### Table of minimum direct gaps for crystals that contain antimony

The following 13 crystals that contain antimony were calculated with B3LYP. The program was VASP. The table shows their minimum direct gaps. The geometries were not relaxed with the same method. They had been relaxed with PBEsol in advance. The column for mean atomic mass is taken from the formula alone, not from the calculations.

| crystal | minimum direct gap (eV) | mean atomic mass (u) |
|---|---|---|
| In3SbAs2 (I-4m2) | 0.456 | 103 |
| TaNb3Sb2As2 (Cm) | 0.589 | 107 |
| ScGaIn2Sb4 (P3m1) | 0.841 | 104 |
| GaSb (wurtzite) | 1.090 | 96 |
| AlGaIn2Sb4 (Pmm2) | 1.118 | 102 |
| NaAg2SbTe4 (I-42m) | 1.232 | 109 |
| Al2InSb3 (I-4m2) | 1.861 | 89 |
| Ca3Sb2 (P-3m1) | 2.062 | 73 |
| Al3SbAs2 (I-4m2) | 2.453 | 59 |
| TiCoSb (half-Heusler) | 2.908 | 76 |
| BiSbO4 (P2_1/c) | 3.148 | 66 |
| Sb2O3 (Pccn) | 3.423 | 58 |
| TaSbO5 (I4mm) | 4.034 | 55 |

The minimum direct gap and the mean atomic mass tend to move in opposite directions. Where the minimum direct gap is larger, the mean atomic mass is mostly lower. NaAg2SbTe4 is an exception. Its minimum direct gap is larger than that of In3SbAs2 (1.232 eV against 0.456 eV). Yet its mean atomic mass, 109 u, is higher than that of In3SbAs2, 103 u. We may divide the table into two groups. The 3 crystals that contain oxygen have a mean minimum direct gap of 3.535 eV. The others have one of 1.461 eV. Of all entries, TaSbO5 has the largest minimum direct gap (4.034 eV). At the other end stands In3SbAs2, with 0.456 eV.